The table lists the density, degree of spin polarisation near the Fermi level and maximum atomic spin moment of 11 crystals of space group F-43m, calculated with PBE in Quantum ESPRESSO 7.5.

<table>
<tr><th>crystal</th><th>density (g/cm³)</th><th>degree of spin polarisation (%)</th><th>max. spin moment of an atom (μB)</th></tr>
<tr><td>CuSO4</td><td>2.143</td><td>99.39</td><td>0.60</td></tr>
<tr><td>BaLiTiH6</td><td>2.657</td><td>100.00</td><td>0.55</td></tr>
<tr><td>BaSrCrBiS6</td><td>4.494</td><td>56.13</td><td>1.99</td></tr>
<tr><td>SrCaTiFeO6</td><td>4.846</td><td>98.74</td><td>1.57</td></tr>
<tr><td>SrCaZrFeO6</td><td>5.037</td><td>100.00</td><td>1.60</td></tr>
<tr><td>BaSrCrBiSe6</td><td>5.472</td><td>46.45</td><td>2.45</td></tr>
<tr><td>AlFeNiRu</td><td>7.915</td><td>63.69</td><td>2.98</td></tr>
<tr><td>VFeCoGe</td><td>8.352</td><td>80.71</td><td>1.14</td></tr>
<tr><td>CoNi2Pd</td><td>9.531</td><td>79.17</td><td>2.08</td></tr>
<tr><td>AlFeNiPt</td><td>10.501</td><td>57.49</td><td>3.00</td></tr>
<tr><td>CrCoIrPb</td><td>13.604</td><td>87.04</td><td>2.66</td></tr>
</table>

The highest density in the table belongs to CrCoIrPb, at 13.604 g/cm³. The lowest density belongs to CuSO4, at 2.143 g/cm³. Crystals with a larger maximum atomic spin moment tend to have a higher density.

The tendency does not hold for BaSrCrBiS6 and VFeCoGe. The maximum atomic spin moment of BaSrCrBiS6 is larger, 1.99 μB against 1.14 μB, but its density, 4.494 g/cm³, is lower than that of VFeCoGe, 8.352 g/cm³. The 3 crystals that contain cobalt have a mean density of 10.496 g/cm³, the others one of 5.383 g/cm³.